None of the numbers below were measured. The surface energy and mean nearest-neighbour distance of these 20 films that contain magnesium were calculated with PET-MAD-S 1.6+D3(BJ) in UPET 0.3.1.

| crystal | crystal structure | film | surface energy (J/m²) | mean nearest-neighbour distance (Å) |
|---|---|---|---|---|
| MgNb2S4(001) | Pnnm | 6.7 Å | 1.77 | 2.4009 |
| MgZnF4(010) | Cmmm | 13.5 Å | 0.82 | 1.9614 |
| MgSiO3(10-11) | R-3 | 15.6 Å | 2.16 | 1.7803 |
| Mg2Ge(111) | antifluorite | 11.1 Å | 0.87 | 2.7129 |
| Mg2HgTe2Se(100) | Imm2 | 6.7 Å | 0.45 | 2.6683 |
| MgZn3Hg2O6(100) | C2 | 15.2 Å | 0.88 | 1.9699 |
| MgHg2Te2S(100) | Imm2 | 4.5 Å | 0.36 | 2.5895 |
| Mg2SiSnN4(100) | I-4 | 7.1 Å | 3.38 | 1.8480 |
| MgSiN2(010) | Pna2_1 | 9.7 Å | 2.38 | 1.7839 |
| Sr4MgZnN4(100) | Cmmm | 5.4 Å | 0.66 | 2.1521 |
| MgTa2O6(010) | Pmn2_1 | 11.0 Å | 1.50 | 1.8912 |
| Mg6Te5Se(10-10) | P-3m1 | 3.6 Å | 0.58 | 2.6460 |
| MgZn4SeS4(11-20) | R3m | 5.9 Å | 0.66 | 2.2978 |
| MgAl2C2(10-11) | P-3m1 | 5.2 Å | 1.78 | 2.0577 |
| MgZnO2(11-20) | P3m1 | 9.9 Å | 1.56 | 1.9215 |
| MgCd2O3(11-20) | P3m1 | 3.5 Å | 0.97 | 1.9621 |
| Mg2CdO3(100) | C2/m | 19.8 Å | 0.95 | 2.1139 |
| MgCd3O4(010) | Amm2 | 4.3 Å | 2.54 | 2.0349 |
| SrMg2Bi2(11-20) | P-3m1 | 7.2 Å | 0.75 | 2.9849 |
| BaMgC2O6(11-20) | R-3m | 10.2 Å | 1.05 | 1.4933 |

No crystal in the table exceeds the mean nearest-neighbour distance of SrMg2Bi2(11-20), at 2.9849 Å, and none falls below that of BaMgC2O6(11-20), at 1.4933 Å. Crystals with a larger mean nearest-neighbour distance tend to have a lower surface energy, though not in every case.

The trend does not hold for MgNb2S4(001) and MgZnF4(010). With 2.4009 Å against 1.9614 Å, MgNb2S4(001) is the one whose mean nearest-neighbour distance is larger, but its surface energy is higher (1.77 J/m² against 0.82 J/m²). The same thing happens with MgCd3O4(010) and BaMgC2O6(11-20). With 2.0349 Å, MgCd3O4(010) has the larger mean nearest-neighbour distance of the two (BaMgC2O6(11-20) has 1.4933 Å), and still its surface energy is higher, at 2.54 J/m² against 1.05 J/m² for BaMgC2O6(11-20).